**Crystals that contain caesium: elastic constant C11 and density**

For 14 crystals that contain caesium, I calculated the elastic constant C11 and density with LDA, using SIESTA. The values are collected below.

| crystal | structure | C11 (GPa) | density (g/cm³) |
|---|---|---|---|
| CsNa2P | Heusler | 52 | 3.4 |
| CsNa2As | Heusler | 49 | 3.9 |
| CsNa2Sb | Heusler | 45 | 4.1 |
| CsCdCl3 | cubic perovskite | 80 | 4.3 |
| CsLiSe | P4/nmm | 48 | 4.6 |
| CsAlO2 | Fd-3m | 133 | 4.9 |
| CsNa2Bi | Heusler | 40 | 5.1 |
| Cs2CdPbI6 | Fm-3m | 50 | 5.3 |
| CsRb2TaO8 | I-42m | 97 | 5.3 |
| CsZn4AsP2 | P4/mmm | 118 | 5.4 |
| CsCd4P3 | R-3m | 99 | 5.8 |
| Cs2CdPbF6 | Fm-3m | 133 | 6.1 |
| CsNbO3 | cubic perovskite | 393 | 6.7 |
| CsSbO3 | cubic perovskite | 247 | 7.1 |

The elastic constant C11 and the density broadly rise together. Crystals with a higher elastic constant C11 mostly also have a higher density. An exception is CsNa2P: its elastic constant C11 (52 GPa) is higher than that of CsNa2Bi (40 GPa), yet its density (3.4 g/cm³) is lower than that of CsNa2Bi (5.1 g/cm³). Going down the group in the series CsNa2P 52 GPa, CsNa2As 49 GPa, CsNa2Sb 45 GPa, CsNa2Bi 40 GPa, the elastic constant C11 decreases at every step. Of the crystals listed, 4 contain oxygen. Their mean elastic constant C11 is 218 GPa, while the others have a mean of 71 GPa. As a caveat, the calculations do not demonstrate that all of these crystals can be produced. Some of them have so far been described only on paper.